### Calculated electron affinity and band gap of sheets that contain germanium

Consider the 6 sheets that contain germanium in the table below, whose electron affinity and band gap have been obtained from LDA calculations run in Quantum ESPRESSO 7.5.

```
crystal          form  electron affinity (eV)  band gap (eV)
GeTe     single layer                   3.600            0.7
GeF4     single layer                   6.251            4.7
GaGeTe       2 layers                   4.219            0.6
Ge2TeSe  single layer                   3.956            0.3
MgGe2O3  single layer                   2.445            2.5
GeO      single layer                   3.812            2.0
```

In this set of crystals, knowing the electron affinity tells us little about the band gap. The electron affinity ranges from 2.445 eV for MgGe2O3 up to 6.251 eV for GeF4.